Minimum direct gap, ionisation energy and electron affinity for a set of films with (100) faces

We report here the minimum direct gap, ionisation energy and electron affinity of 11 films with (100) faces, each calculated with PBE in VASP 6.6.1. For the geometries, we relied on an earlier relaxation with PBEsol.

| crystal | crystal structure | film | minimum direct gap (eV) | ionisation energy (eV) | electron affinity (eV) |
|---|---|---|---|---|---|
| BaCO3(100) | C2/m | 10.1 Å | 3.85 | 5.2 | 1.37 |
| Cs3I2Br(100) | Cmmm | 15.7 Å | 3.40 | 4.8 | 1.37 |
| Si2Ge3Sn(100) | I-4m2 | 6.1 Å, H-capped | 1.03 | 4.5 | 3.44 |
| LiBeAs(100) | P4/nmm | 14.9 Å | 1.53 | 4.1 | 2.91 |
| RbNaLi2O2(100) | Pmn2_1 | 5.2 Å | 1.36 | 2.7 | 1.34 |
| InHO2(100) | Pmn2_1 | 8.2 Å | 1.61 | 6.2 | 4.59 |
| Al2GaAs3(100) | I-4m2 | 4.0 Å | 1.80 | 5.5 | 3.71 |
| AlInO3(100) | C2/m | 6.3 Å | 2.72 | 6.7 | 4.09 |
| SiGe(100) | I-4m2 | 7.8 Å, H-capped | 1.11 | 4.6 | 3.45 |
| ZrO2(100) | P4_2/nmc | 8.9 Å | 3.12 | 5.1 | 2.03 |
| HfO2(100) | Pca2_1 | 7.8 Å | 4.15 | 7.2 | 3.02 |

The minimum direct gap ranges from 1.03 eV for Si2Ge3Sn(100) to 4.15 eV for HfO2(100). Across the table, ionisation energy and minimum direct gap broadly rise together. Exceptions do occur. InHO2(100) has a higher ionisation energy than Cs3I2Br(100) (6.2 eV against 4.8 eV), yet its minimum direct gap is smaller (1.61 eV against 3.40 eV). Separating the 6 crystals that contain oxygen from the rest gives mean minimum direct gaps of 2.80 eV and 1.77 eV, respectively.